# Values of degree of spin polarisation near the Fermi level and density of states near the Fermi level for a set of crystals of four elements

Below are the degree of spin polarisation near the Fermi level and density of states near the Fermi level of 7 crystals of four elements. None of these numbers comes from experiment. They were all calculated in GPAW 26.7.0 at the PW91 level. The structures used here were not relaxed with the same method. They had been relaxed with PBE first.

```
crystal     structure  degree of spin polarisation (%)  DOS within 0.2 eV of the Fermi level (states/eV per atom)
BaV2PbSe6       P-6m2                               72                                                       0.78
MnGaCu2Se4        I-4                              100                                                       0.34
AlFeBi2O6      P4/mmm                               58                                                       0.32
Mn2CoCuGe2      P-6m2                               14                                                       0.71
Li2TaOsO6          R3                               33                                                       0.28
Fe2RuBiO6          R3                               89                                                       0.54
AlFeAsN          P3m1                               48                                                       0.82
```

Start with the extremes. AlFeAsN has the highest density of states near the Fermi level in the table, at 0.82 states/eV per atom. Li2TaOsO6 has the lowest, at 0.28 states/eV per atom. In this table, knowing the density of states near the Fermi level of a crystal tells you little about its degree of spin polarisation near the Fermi level. The two are not clearly linked.